r2SCAN calculations in VASP give the maximum gap near the Fermi level and defect formation energy shown below for 13 point defects in crystals that contain antimony.

| crystal | crystal structure | defect | max. gap near the Fermi level (eV) | defect formation energy (eV) |
|---|---|---|---|---|
| Al3Ga4Sb7 | R3m | Sb-on-Ga antisite (site 4 of 4), cell of 42 atoms | 0.20 | 2.102 |
| InAlSb2 | P-4m2 | Sb-on-Al antisite, cell of 32 atoms | 0.26 | 1.920 |
| Sc2Ni2BiSb | R3m | Sb-on-Sc antisite (10-fold site), cell of 24 atoms | 0.30 | 3.400 |
| LuScNi2Sb2 | R3m | Sc-on-Lu antisite, cell of 24 atoms | 0.31 | -0.077 |
| CdSbO3 | R3 | Cd vacancy (site 2 of 2), cell of 29 atoms | 0.36 | 1.398 |
| CoSbS | P2_13 | Sb-on-S antisite, cell of 24 atoms | 0.44 | 2.286 |
| BiSbTe2Se | – | Se-on-Sb antisite (next to 1 Se and 5 Te), sheet, cell of 20 atoms | 0.63 | 1.123 |
| Al4Sb2AsP | R3m | Sb-on-P antisite, cell of 32 atoms | 0.69 | 0.758 |
| Bi5SbTe9 | – | Te vacancy (site 5 of 9), sheet, cell of 29 atoms | 0.81 | 1.595 |
| Al3Ga2Sb5 | R3m | Ga-on-Al antisite (site 1 of 3), cell of 30 atoms | 0.85 | 0.063 |
| GaSb3Te2Se4 | – | Sb vacancy (site 2 of 3), sheet, cell of 19 atoms | 0.96 | 1.081 |
| Al5GaSb6 | P3m1 | Li interstitial, cell of 37 atoms | 0.99 | 0.458 |
| Al3Sb2As | Imm2 | As-on-Sb antisite, cell of 30 atoms | 1.40 | -0.616 |

The highest defect formation energy belongs to the Sb-on-Sc antisite in Sc2Ni2BiSb (3.400 eV), the lowest to the As-on-Sb antisite in Al3Sb2As (-0.616 eV). Where the defect formation energy is higher, the maximum gap near the Fermi level is usually smaller. This does not hold for the Te vacancy in Bi5SbTe9 and the Sc-on-Lu antisite in LuScNi2Sb2. Although the Te vacancy in Bi5SbTe9 has the higher defect formation energy (1.595 eV against -0.077 eV), its maximum gap near the Fermi level of 0.81 eV is larger than the 0.31 eV of the Sc-on-Lu antisite in LuScNi2Sb2. Defect energies are for neutral defects, with atoms exchanged with the pure elements.